Work function, density of states near the Fermi level and surface energy for a set of films that contain tellurium

Below are the work function, density of states near the Fermi level and surface energy for 11 films that contain tellurium, calculated with PBEsol as implemented in GPAW 26.7.0.

```
crystal,crystal structure,film,work function (eV),DOS within 0.2 eV of the Fermi level (states/eV per atom),surface energy (J/m²)
AuSbTe2(11-20),R3m,8.3 Å,4.91,0.588,0.492
PtTe(10-11),R-3m,10.1 Å,4.83,0.562,0.909
ReMoTe2S2(110),Imm2,5.0 Å,4.77,0.472,0.632
PdTeSe(11-20),P3m1,7.8 Å,4.75,0.543,0.832
MnPdTe2(11-20),P-3m1,6.2 Å,4.70,0.504,0.617
GaSnTe2(110),P4/mmm,9.1 Å,4.64,0.379,0.238
CrCdTe2(010),R3m,6.7 Å,4.57,0.386,0.370
Fe2TeSe(100),Pmmn,7.8 Å,4.50,1.102,0.644
MnCrTe2(10-10),P-3m1,7.1 Å,4.49,0.619,0.604
RbMnTe2(100),I-4m2,8.6 Å,4.00,0.397,0.254
CsTaTe3(10-10),P6_3/mmc,6.9 Å,3.79,0.374,0.108
```

Of all the entries, Fe2TeSe(100) shows the highest density of states near the Fermi level (1.102 states/eV per atom) and CsTaTe3(10-10) the lowest (0.374 states/eV per atom). Crystals with a higher surface energy tend to have a higher density of states near the Fermi level as well, though the trend is not strict. One pair that goes against the trend is ReMoTe2S2(110) and AuSbTe2(11-20). The surface energy is 0.632 J/m² for ReMoTe2S2(110) and 0.492 J/m² for AuSbTe2(11-20), while the density of states near the Fermi level is 0.472 states/eV per atom and 0.588 states/eV per atom, so the density of states near the Fermi level of ReMoTe2S2(110) is lower despite its higher surface energy. PdTeSe(11-20) and MnCrTe2(10-10) also go against the trend: PdTeSe(11-20) has the higher surface energy (0.832 J/m² against 0.604 J/m²), yet its density of states near the Fermi level is lower, at 0.543 states/eV per atom compared with 0.619 states/eV per atom for MnCrTe2(10-10). ReMoTe2S2(110) and Fe2TeSe(100) are close in surface energy (0.632 J/m² compared with 0.644 J/m²) while their density of states near the Fermi level values, 0.472 states/eV per atom and 1.102 states/eV per atom, are well apart.